**Table: density and volume per atom for crystals of space group Pbca**

We calculate density and volume per atom for 8 crystals of space group Pbca with LDA, using CP2K 2026.2, and list them below.

| crystal | density (g/cm³) | volume per atom (Å³) |
|---|---|---|
| TiO2 | 4.26 | 10.37 |
| MgSb | 4.37 | 27.73 |
| AgF2 | 6.21 | 13.01 |
| ZnSb | 6.67 | 23.28 |
| ZnSn | 6.94 | 22.02 |
| CdSb | 6.97 | 27.90 |
| ZnBi | 8.92 | 25.54 |
| HgSb | 9.49 | 28.19 |

Of all entries, HgSb has the largest volume per atom, 28.19 Å³, and TiO2 the smallest, 10.37 Å³. A higher density mostly goes with a larger volume per atom.

Compare ZnSn with MgSb: the density of ZnSn is higher at 6.94 g/cm³ (against 4.37 g/cm³), but its volume per atom of 22.02 Å³ is smaller than the 27.73 Å³ of MgSb. The density follows from two numbers: mean atomic mass in u and volume per atom in Å³. Their ratio, times 1.6605, gives the density in g/cm³. Replacing one element by the next one down its group raises the volume per atom each time: ZnSb 23.28 Å³, CdSb 27.90 Å³, HgSb 28.19 Å³.